### Results for indium vacancies: maximum atomic spin moment and gap between filled and empty levels

HSE06 calculations in VASP give the maximum atomic spin moment and gap between filled and empty levels shown below for 9 indium vacancies. The geometries come from an earlier PBE relaxation.

| crystal | crystal structure | defect | max. spin moment of an atom (μB) | gap between filled and empty levels (eV) |
|---|---|---|---|---|
| In2AsP | R3m | In vacancy (next to 1 As and 3 P), cell of 27 atoms | 0.187 | 0.11 |
| In3AsP2 | Imm2 | In vacancy (next to 2 As and 2 P), cell of 29 atoms | 0.245 | 0.16 |
| GaInCu2O4 | P-3m1 | In vacancy, cell of 31 atoms | 0.293 | 0.00 |
| ScZnInO4 | Imma | In vacancy, cell of 27 atoms | 0.467 | 0.18 |
| Al2InN3 | Cm | In vacancy (site 1 of 2), cell of 35 atoms | 0.519 | 0.38 |
| Al3GaIn2N6 | P3m1 | In vacancy (site 2 of 2), cell of 35 atoms | 0.536 | 0.54 |
| GaIn2N3 | P3m1 | In vacancy (site 3 of 4), cell of 35 atoms | 0.550 | 0.42 |
| GaIn3N4 | P3m1 | In vacancy (site 1 of 3), cell of 31 atoms | 0.608 | 0.94 |
| Sc3AlIn2N6 | P3m1 | In vacancy (site 2 of 2), cell of 35 atoms | 0.618 | 0.88 |

Broadly, a crystal with a larger maximum atomic spin moment also has a larger gap between filled and empty levels. An exception: the In vacancy in GaInCu2O4 has the larger maximum atomic spin moment (0.293 μB against 0.187 μB for the In vacancy in In2AsP) but a smaller gap between filled and empty levels (0.00 eV against 0.11 eV). For the 5 entries that contain nitrogen, the mean maximum atomic spin moment comes to 0.566 μB, compared with 0.298 μB for the rest. The In vacancy in Sc3AlIn2N6 shows the largest maximum atomic spin moment here (0.618 μB), while the In vacancy in In2AsP shows the smallest (0.187 μB).